**Lattice parameter c, band gap, density and volume per atom in a set of crystals of space group R-3**

Calculations with PW91 in GPAW 26.7.0 provide the lattice parameter c, band gap, density and volume per atom of 8 crystals of space group R-3, which are given in the table below.

```
crystal     c (Å)  band gap (eV)  density (g/cm³)  volume per atom (Å³)
CaPdF6    14.6513            2.1              3.5                  15.5
CaPdCl6   17.4425            1.1              3.0                  25.3
NaTaO3    15.9345            4.6              6.3                  13.3
GaInO3    14.2934            1.5              6.7                  11.6
InTlF6    14.9653            2.8              5.5                  16.5
KTaO3     18.0524            4.5              5.7                  15.7
CaPdBr6   18.5403            0.7              4.4                  29.9
Y2AlGaO6  12.9189            4.6              5.6                  10.9
```

The largest volume per atom is found for CaPdBr6 and the smallest for Y2AlGaO6. A tendency can be seen in the table: a larger lattice parameter c mostly comes with a larger volume per atom. NaTaO3 and CaPdF6 form an exception: with lattice parameter c values of 15.9345 Å and 14.6513 Å, the volume per atom of NaTaO3 (13.3 Å³) is smaller than that of CaPdF6 (15.5 Å³).